Shear modulus and longitudinal speed of sound for crystals of four elements

The shear modulus and longitudinal speed of sound given here for 7 crystals of four elements come from PBE calculations in VASP 6.6.1.

| crystal | shear modulus (GPa) | longitudinal speed of sound (km/s) |
|---|---|---|
| Al2Ga3InSb6 (P3m1) | 25.8 | 4.0 |
| AlGaInP3 (P3m1) | 41.2 | 5.8 |
| AlGaSbAs (P3m1) | 33.1 | 4.6 |
| Na3Li4AgS4 (P-43m) | 12.7 | 4.8 |
| Li2PbTeO6 (R3) | 64.0 | 5.4 |
| YSc2AlN4 (Cmmm) | 122.7 | 8.7 |
| Ga2In2AsN3 (Pm) | 49.6 | 5.3 |

Crystals with a higher shear modulus mostly have a higher longitudinal speed of sound. Against this, Al2Ga3InSb6 has a higher shear modulus than Na3Li4AgS4 (25.8 GPa against 12.7 GPa) but a lower longitudinal speed of sound (4.0 km/s against 4.8 km/s). Mean longitudinal speed of sound: 4.9 km/s for the 4 crystals that contain gallium, 6.3 km/s for the rest.